Results for crystals that contain germanium (mean nearest-neighbour distance, minimum direct gap and effective electron mass)

What follows are calculated mean nearest-neighbour distance, minimum direct gap and effective electron mass for 11 crystals that contain germanium. I did the calculations in CP2K at the PBE level.

```
crystal,mean nearest-neighbour distance (Å),minimum direct gap (eV),electron mass (mₑ)
TiGe2SnO8 (Cmmm),1.96,1.610,0.79
Ti3GeO8 (C2/m),1.94,1.323,0.76
Hf3Ge3N8 (C2),1.91,1.777,0.60
Ge8Te3Se3S2 (Pmm2),2.63,0.563,0.22
TiSi3Ge4 (P-43m),2.46,0.595,0.44
Si11Ge5 (Pm),2.39,0.589,0.27
TaInGe2O6 (P4/mmm),2.13,1.646,0.28
Ca2HfGeO6 (P4/mmm),2.08,2.427,0.33
TiZn2GeO6 (R3),1.92,2.775,1.42
Ge2PbC3 (P3m1),2.04,0.979,0.13
Sr2ZrGeO6 (C2/m),2.09,3.689,0.45
```

Ge8Te3Se3S2 comes out on top in mean nearest-neighbour distance at 2.63 Å, while Hf3Ge3N8 sits at the bottom with 1.91 Å. There is a loose tendency for crystals with a larger mean nearest-neighbour distance to have a smaller effective electron mass. An exception I noticed is TiSi3Ge4: its mean nearest-neighbour distance of 2.46 Å is above the 2.04 Å of Ge2PbC3, but its effective electron mass, 0.44 mₑ, is larger than the 0.13 mₑ I get for Ge2PbC3.

Keep in mind that a calculation like this does not show whether each crystal can be made, and a few exist only on paper.